This table gives minimum optical phonon frequency, minimum direct gap, formation energy and maximum zone-centre phonon frequency without LO shift for 9 crystals of three elements. Calculations done in VASP 6.6.1 at the optB86b-vdW level.

<table>
<tr><th>crystal</th><th>min. optical phonon at Γ (cm⁻¹)</th><th>minimum direct gap (eV)</th><th>formation energy (eV/atom)</th><th>max. phonon at Γ, no LO shift (cm⁻¹)</th></tr>
<tr><td>SiSn3C4 (P-43m)</td><td>137</td><td>1.7</td><td>0.53</td><td>682</td></tr>
<tr><td>HgGeS (P3m1)</td><td>25</td><td>1.4</td><td>-0.23</td><td>360</td></tr>
<tr><td>AlAuTe2 (I-42d)</td><td>14</td><td>0.2</td><td>-0.23</td><td>304</td></tr>
<tr><td>AlAgTe2 (I-42d)</td><td>26</td><td>1.1</td><td>-0.30</td><td>308</td></tr>
<tr><td>Al2TeSe (R3m)</td><td>55</td><td>1.2</td><td>-0.52</td><td>437</td></tr>
<tr><td>GaInS2 (P-6m2)</td><td>26</td><td>1.0</td><td>-0.66</td><td>330</td></tr>
<tr><td>ScInN2 (R-3m)</td><td>134</td><td>2.4</td><td>-0.98</td><td>577</td></tr>
<tr><td>LaAlO3 (cubic perovskite)</td><td>158</td><td>3.7</td><td>-3.61</td><td>671</td></tr>
<tr><td>ZrHfO4 (P-4m2)</td><td>90</td><td>4.3</td><td>-3.73</td><td>654</td></tr>
</table>

Trend: higher minimum optical phonon frequency, higher maximum zone-centre phonon frequency without LO shift. It holds for most rows, not all. Not all pairs follow. For AlAgTe2, minimum optical phonon frequency is 26 cm⁻¹ and maximum zone-centre phonon frequency without LO shift is 308 cm⁻¹. For HgGeS, minimum optical phonon frequency is 25 cm⁻¹ and maximum zone-centre phonon frequency without LO shift is 360 cm⁻¹. So the higher minimum optical phonon frequency comes with the lower maximum zone-centre phonon frequency without LO shift here. Maximum zone-centre phonon frequency without LO shift runs from 304 cm⁻¹ for AlAuTe2 up to 682 cm⁻¹ for SiSn3C4.